PBE calculations in VASP gave the ionisation energy, electron affinity, mean nearest-neighbour distance and surface energy listed here for 11 films that contain tin.

| crystal | crystal structure | film | ionisation energy (eV) | electron affinity (eV) | mean nearest-neighbour distance (Å) | surface energy (J/m²) |
|---|---|---|---|---|---|---|
| Ba2SnO4(001) | I4/mmm | 20.2 Å | 3.7 | 1.4 | 2.278 | 0.458 |
| MgSnS2(110) | P4/mmm | 5.6 Å | 3.9 | 3.0 | 2.554 | 0.139 |
| Sn2Pb3SeS4(11-20) | R3m | 4.2 Å | 4.7 | 3.2 | 2.689 | 0.131 |
| Mg2SiSnN4(100) | I-4 | 4.7 Å | 4.4 | 3.7 | 1.904 | 1.538 |
| GeSnTeS(11-20) | R3m | 4.2 Å | 4.8 | 3.8 | 2.598 | 0.130 |
| GeSnSb2Te5(010) | Cm | 12.4 Å | 4.5 | 4.0 | 2.846 | 0.117 |
| PbSnS2(10-10) | R-3m | 7.3 Å | 5.0 | 4.2 | 2.689 | 0.229 |
| Si2SnC3(100) | Imm2 | 9.7 Å | 5.1 | 4.8 | 1.897 | 2.267 |
| SnSe2(001) | Fd-3m | 11.1 Å | 5.7 | 5.4 | 2.694 | 0.215 |
| ZnSnO3(001) | C2/m | 6.0 Å | 7.5 | 5.7 | 1.957 | 0.609 |
| GeSnO4(100) | Pmn2_1 | 9.3 Å | 6.6 | 6.3 | 1.912 | 1.465 |

Of all entries, GeSnSb2Te5(010) has the largest mean nearest-neighbour distance (2.846 Å) and Si2SnC3(100) the smallest mean nearest-neighbour distance (1.897 Å). Mean nearest-neighbour distance and surface energy mostly run opposite: a larger mean nearest-neighbour distance usually comes with a lower surface energy. SnSe2(001) goes against this: its mean nearest-neighbour distance is larger than that of GeSnTeS(11-20) (2.694 Å against 2.598 Å), yet its surface energy is higher (0.215 J/m² against 0.130 J/m²).